Calculations with PET-OMat-S in UPET 0.3.1 provided the Debye temperature, bulk modulus and density of 11 crystals that contain zinc, which are listed in the table below.

```
crystal            elastic Debye temperature (K)  bulk modulus (GPa)  density (g/cm³)
MnZnSn2O6 (R3)                               389               134.6             6.14
TiZn2 (I4/mmm)                               369                96.4             6.49
Zn2BeSeS2 (P3m1)                             362                68.7             4.04
LaZnSi (P6_3/mmc)                            359                73.9             5.69
NbZn2Fe (P4/mmm)                             348               126.0             7.92
Zn3SeS2 (P3m1)                               320                63.8             4.41
ZnCdSeS (Pmm2)                               247                54.4             4.84
ZnIn2S4 (Aem2)                               244                32.8             4.02
ZnCd3Se3S (R3m)                              210                48.8             5.11
Zn5Cd2Te6S (R3m)                             194                40.1             5.33
K3Zn2HgSb3 (R32)                             182                22.8             4.40
```

The Debye temperature ranges from 182 K for K3Zn2HgSb3 to 389 K for MnZnSn2O6. In general, a higher bulk modulus goes with a higher Debye temperature, although the trend is not strict.

The trend does not hold for NbZn2Fe and Zn2BeSeS2. Although the bulk modulus of NbZn2Fe is higher, at 126.0 GPa compared with 68.7 GPa, its Debye temperature is lower: 348 K against 362 K. The 3 crystals that contain cadmium have a mean Debye temperature of 217 K, while the others average 322 K.